We calculated the defect formation energy, outward shift of the neighbours, density of states near the Fermi level and maximum shift of a host atom of 7 point defects in crystals that contain titanium with PBE, running the calculations in the unnamed plane-wave code. The table gathers the results.

| crystal | crystal structure | defect | defect formation energy (eV) | mean outward shift of neighbours (Å) | DOS within 0.4 eV of the Fermi level (states/eV per atom) | max. shift of a host atom (Å) |
|---|---|---|---|---|---|---|
| TiNbSiGe | Cm | Ti vacancy, cell of 31 atoms | 2.1 | -0.06 | 0.5 | 0.13 |
| ZrTi2N3 | I4/mmm | Zr vacancy, cell of 29 atoms | 3.1 | 0.07 | 0.4 | 0.14 |
| Ti2Si3Ge | C2 | Si-on-Ti antisite (next to 3 Ge and 7 Si), cell of 36 atoms | 4.2 | 0.05 | 0.4 | 0.11 |
| Ti6GaPb | P-6m2 | Pb-on-Ti antisite (site 2 of 2), cell of 24 atoms | 1.3 | 0.06 | 1.2 | 0.15 |
| ZrTiInN | P-6m2 | In-on-Ti antisite, cell of 32 atoms | 3.6 | 0.11 | 0.5 | 0.14 |
| ZrTiSi2Ge2 | F222 | Zr-on-Ti antisite, cell of 36 atoms | -0.3 | 0.05 | 0.4 | 0.06 |
| TiTaMo4 | Amm2 | Mo-on-Ta antisite, cell of 36 atoms | 0.1 | -0.01 | 0.7 | 0.03 |

Of all the crystals listed, the In-on-Ti antisite in ZrTiInN has the largest outward shift of the neighbours and the Ti vacancy in TiNbSiGe the smallest outward shift of the neighbours, with 0.11 Å and -0.06 Å. Sort the rows by maximum shift of a host atom and the outward shift of the neighbours mostly climbs along with it, so a larger maximum shift of a host atom usually means a larger outward shift of the neighbours. The Ti vacancy in TiNbSiGe and the Zr-on-Ti antisite in ZrTiSi2Ge2 run against this tendency. The Ti vacancy in TiNbSiGe has the larger maximum shift of a host atom of the two (0.13 Å and 0.06 Å), while its outward shift of the neighbours is smaller (-0.06 Å and 0.05 Å). The 3 crystals that contain zirconium have a mean outward shift of the neighbours of 0.08 Å. For the others the mean is 0.01 Å.